For each of 8 films with (110) faces that contain carbon, the table gives surface energy and work function. Values are results of PBEsol calculations carried out with the unnamed code.

| crystal | crystal structure | film | surface energy (J/m²) | work function (eV) |
|---|---|---|---|---|
| Zr2CN(110) | P4/mmm | 6.9 Å | 1.683 | 2.955 |
| Nb5CN4(110) | I4/m | 9.9 Å | 1.841 | 3.281 |
| Ta2Nb3CN4(110) | I4/mmm | 8.8 Å | 1.435 | 3.373 |
| HfTaNbC3(110) | I4mm | 6.7 Å | 1.718 | 3.415 |
| ZrC(110) | rock salt | 8.3 Å | 3.534 | 3.555 |
| ZrHf4C5(110) | C2/m | 9.3 Å | 3.836 | 3.684 |
| NbC(110) | zinc blende | 6.8 Å | 2.154 | 3.982 |
| Si4GeC(110) | P-1 | 9.2 Å | 1.893 | 4.581 |

In general, the work function is larger where the surface energy is higher. The relation is a tendency, not a rule. A counterexample is ZrC(110) against Si4GeC(110): its surface energy is higher (3.534 J/m² against 1.893 J/m²), but its work function of 3.555 eV is smaller than the 4.581 eV of Si4GeC(110).